# Calculated band gap, volume per atom and formation energy of crystals of three elements

The table lists band gap, volume per atom and formation energy for 16 crystals of three elements, calculated with BLYP+D3(BJ) in SIESTA 5.4.2.

```
crystal	band gap (eV)	volume per atom (Å³)	formation energy (eV/atom)
In2TeSe (P-6m2)	0.0	32.28	-0.41
MgHg4S5 (I-4m2)	0.3	24.91	-0.80
MgHg4Te5 (I-4m2)	0.2	33.81	-0.24
Ag3PS4 (I-42m)	1.1	21.72	-0.26
Ga4Se3S (R3m)	0.5	23.82	-0.67
CuSiO3 (R3c)	0.0	8.64	-1.67
In2SeS (R3m)	0.3	28.13	-0.65
CdSiO3 (R-3c)	2.5	9.51	-2.06
MgHg4Se5 (I-4m2)	0.0	28.15	-0.48
SrCaH4 (Pmc2_1)	3.4	12.66	-0.87
Mg2PI (R-3m)	0.9	22.86	-1.11
In3SbAs2 (Cmc2_1)	0.0	31.14	-0.16
Ga7Sb4P3 (R3m)	0.0	25.47	-0.19
MgGeO3 (R-3)	3.4	10.09	-2.30
ZnSiO3 (R3c)	3.8	8.61	-2.23
Zn5TeSe4 (I-4m2)	1.1	24.19	-0.56
```

The volume per atom is largest for MgHg4Te5, at 33.81 Å³, and smallest for ZnSiO3, at 8.61 Å³. A larger volume per atom tends to go with a higher formation energy. MgHg4S5 and Ag3PS4 break the pattern. The volume per atom of MgHg4S5 is larger (24.91 Å³ against 21.72 Å³), but its formation energy is lower (−0.80 eV/atom against −0.26 eV/atom). Volume per atom rises at each step down the group: MgHg4S5 24.91 Å³, MgHg4Se5 28.15 Å³, MgHg4Te5 33.81 Å³. Averaged over the 4 crystals that contain oxygen, the volume per atom is 9.21 Å³. Over the remaining crystals it is 25.76 Å³.